**The density and volume per atom of crystals of space group P-3m1**

The density and volume per atom of 15 crystals of space group P-3m1 were computed with PBE. CP2K was used for all runs, and the table shows the results.

```
crystal    density (g/cm³)  volume per atom (Å³)
HfWN2                 14.8                10.923
Hf2TaC2N              13.7                11.654
TaNbN2                11.7                10.728
HfMoN2                11.4                11.017
HfCrN2                10.0                10.682
HfNbC2                 9.9                12.412
Nb4CS2N                7.0                13.741
Cd2PbSe2S              6.9                24.776
AlGa2InO6              5.6                11.171
Y2AlN3                 5.4                12.740
Mg2PbSe2S              5.3                23.245
Si3Pb                  4.9                24.931
Cs2TiWCl6              4.1                28.589
K2PdC2                 2.8                24.816
K2NaCl3                2.0                29.143
```

Of all crystals in the table, HfWN2 has the highest density and K2NaCl3 the lowest. Crystals with a higher density mostly have a smaller volume per atom.

Hf2TaC2N and HfCrN2 break the tendency. With 13.7 g/cm³, Hf2TaC2N has a higher density than HfCrN2, which has 10.0 g/cm³. Yet the volume per atom of Hf2TaC2N, 11.654 Å³, is larger than that of HfCrN2, 10.682 Å³. Why is Hf2TaC2N denser than HfCrN2? Its atoms take up more room, but they are heavier. The mean atomic mass is 95.99 u for Hf2TaC2N and 64.62 u for HfCrN2. This explains the result. The 5 crystals that contain hafnium have a mean density of 12.0 g/cm³. The others have a mean of 5.6 g/cm³.